# Data brief: maximum atomic spin moments of crystals that contain sulfur

Calculations with HSEsol in VASP gave the maximum atomic spin moments of 13 crystals that contain sulfur, which are listed in the table. Structure relaxation had been done earlier with PBEsol. The mean atomic masses were derived from the formulas alone.

```
crystal            mean atomic mass (u)  max. spin moment of an atom (μB)
Cs4MoS4 (P-43m)                      84                             1.518
CrCuS2 (R3m)                         45                             3.067
CoCu2SnS4 (Fmm2)                     54                             2.387
FeS (rock salt)                      44                             3.626
MnS (rock salt)                      43                             4.481
LiCrS2 (C2/m)                        31                             2.973
Ni3SO6 (R3)                          30                             1.692
NaCrS2 (P-3m1)                       35                             3.090
Mn2TeS (P3m1)                        67                             4.540
MnHgSeS (P3m1)                       92                             4.473
KMnCu3S4 (P-43m)                     46                             3.346
FeAg2SnS4 (Fmm2)                     65                             3.418
CoAg2SnS4 (I-42m)                    65                             2.408
```

The maximum atomic spin moment was largest for Mn2TeS, with 4.540 μB, and smallest for Cs4MoS4, with 1.518 μB. The maximum atomic spin moment and the mean atomic mass showed no evident connection across these crystals. Mn2TeS and MnHgSeS had nearly the same maximum atomic spin moment (4.540 μB and 4.473 μB) but clearly different mean atomic masses (67 u and 92 u).